### Crystals of space group P-43m compared by density, phonon-limited electron mobility at 300 K and lattice parameter a

Below are r2SCAN values of density, phonon-limited electron mobility at 300 K and lattice parameter a for 7 crystals of space group P-43m, obtained with VASP. For the mobility, the bands were fitted to HSE06 in VASP, and the electron–phonon couplings come from a GGA in Quantum ESPRESSO. The mean atomic mass is not a calculated result but follows from the formula.

| crystal | mean atomic mass (u) | density (g/cm³) | electron mobility at 300 K (cm²/(V s)) | a (Å) |
|---|---|---|---|---|
| Ge3P4 | 48.8 | 3.99 | 626 | 5.222 |
| AlGa3P4 | 45.0 | 3.67 | 271 | 5.460 |
| Ga4AsP3 | 55.8 | 4.45 | 481 | 5.503 |
| Si3P4 | 29.7 | 2.64 | 301 | 5.076 |
| Al3GaSb4 | 79.7 | 4.50 | 4420 | 6.172 |
| GaAl3N4 | 25.8 | 4.03 | 474 | 4.401 |
| Ga4SbP3 | 61.7 | 4.61 | 1779 | 5.621 |

The phonon-limited electron mobility at 300 K is highest for Al3GaSb4, at 4420 cm²/(V s), and lowest for AlGa3P4, at 271 cm²/(V s). A higher phonon-limited electron mobility at 300 K tends to go with a higher mean atomic mass. One departure: GaAl3N4 exceeds AlGa3P4 in phonon-limited electron mobility at 300 K (474 cm²/(V s) against 271 cm²/(V s)), while its mean atomic mass of 25.8 u is lower than the 45.0 u of AlGa3P4. For Ga4AsP3 and GaAl3N4, the phonon-limited electron mobilities at 300 K are close (481 cm²/(V s), 474 cm²/(V s)), the mean atomic masses distinctly apart (55.8 u, 25.8 u).